For 10 crystals that contain magnesium, the Young's modulus and Poisson's ratio below were computed with MACE-MPA-0 using MACE 0.3.16.

| crystal | Young's modulus (GPa) | Poisson's ratio |
|---|---|---|
| Mg5CuO6 (Cmmm) | 240.92 | 0.24 |
| MgAs2O6 (Cmmm) | 230.82 | 0.24 |
| Mg2TiSnO6 (R3) | 194.10 | 0.29 |
| Mg2TaPt3 (P4/mmm) | 185.15 | 0.29 |
| MgZnW2O8 (P2) | 156.65 | 0.30 |
| Mg2HfSiO6 (Cc) | 128.11 | 0.29 |
| MgGe2B2 (Pnnm) | 106.82 | 0.30 |
| MgFeS2O8 (C2/m) | 93.57 | 0.25 |
| MgCuO2 (R3m) | 85.53 | 0.38 |
| Mg4ZnHg3Te6Se2 (Cm) | 37.65 | 0.33 |

Broadly, Young's modulus and Poisson's ratio run opposite, so a higher Young's modulus usually means a lower Poisson's ratio. MgZnW2O8 goes against this: its Young's modulus is higher than that of MgFeS2O8 (156.65 GPa against 93.57 GPa), yet its Poisson's ratio is higher (0.30 against 0.25).